Properties of crystals that contain aluminium: density and mean nearest-neighbour distance

Listed here are density and mean nearest-neighbour distance for 9 crystals that contain aluminium. The values were obtained from calculations with PBE+D3 in SIESTA. The mean atomic mass was obtained from the formula, not from the calculations.

```
crystal           density (g/cm³)  mean atomic mass (u)  mean nearest-neighbour distance (Å)
Al2AsP (Pmn2_1)             2.998                  40.0                               2.4061
AlIn2N3 (P3m1)              5.833                  49.8                               2.0347
AlIn2Sb3 (I-4m2)            5.087                 103.7                               2.7803
AlIn2As3 (P3m1)             4.887                  80.2                               2.5686
AlIn2Sb3 (P3m1)             5.084                 103.7                               2.7690
AlGaO3 (R3c)                5.156                  28.9                               1.8964
Al2S3 (R-3c)                2.854                  30.0                               2.3885
AlIn2P3 (P3m1)              3.968                  58.3                               2.4720
Ga3AlAs4 (P3m1)             4.688                  67.0                               2.4858
```

No clear relation between the mean atomic mass and the density is seen in this table. The 5 crystals that contain indium have a mean density of 4.972 g/cm³, against 3.924 g/cm³ for the remaining crystals. The highest density in the table is found for AlIn2N3 (5.833 g/cm³), the lowest for Al2S3 (2.854 g/cm³).